Table of formation energy and mean nearest-neighbour distance for crystals of space group Imm2

The table lists formation energy and mean nearest-neighbour distance for 11 crystals of space group Imm2. All values were calculated with PBEsol in Quantum ESPRESSO.

| crystal | formation energy (eV/atom) | mean nearest-neighbour distance (Å) |
|---|---|---|
| Si2Ge2SnC | 0.3593 | 2.2248 |
| MnFeCo2 | 0.0547 | 2.4224 |
| Ga2InSb3 | -0.0992 | 2.6713 |
| In3As2P | -0.1988 | 2.5770 |
| Na2LiN3O6 | -0.9526 | 1.5393 |
| Zn4Cd3O7 | -1.2479 | 2.0180 |
| Mg2Cd3O5 | -1.6527 | 2.0399 |
| AlGaCu2O4 | -1.7435 | 1.8717 |
| Al2W2SO7 | -2.0829 | 1.8814 |
| ZrSi2GeO8 | -2.5549 | 1.8035 |
| MgSiO3 | -2.7023 | 1.8110 |

A larger mean nearest-neighbour distance mostly goes with a higher formation energy. This is a tendency, not a strict rule. Compare Al2W2SO7 with Na2LiN3O6. The mean nearest-neighbour distance of Al2W2SO7 is larger: 1.8814 Å against 1.5393 Å. The formation energy of Al2W2SO7 is lower: -2.0829 eV/atom against -0.9526 eV/atom. The formation energy ranges from -2.7023 eV/atom for MgSiO3 to 0.3593 eV/atom for Si2Ge2SnC. Averaged over the 7 crystals that contain oxygen, the formation energy is -1.8481 eV/atom. Averaged over the others, it is 0.0290 eV/atom.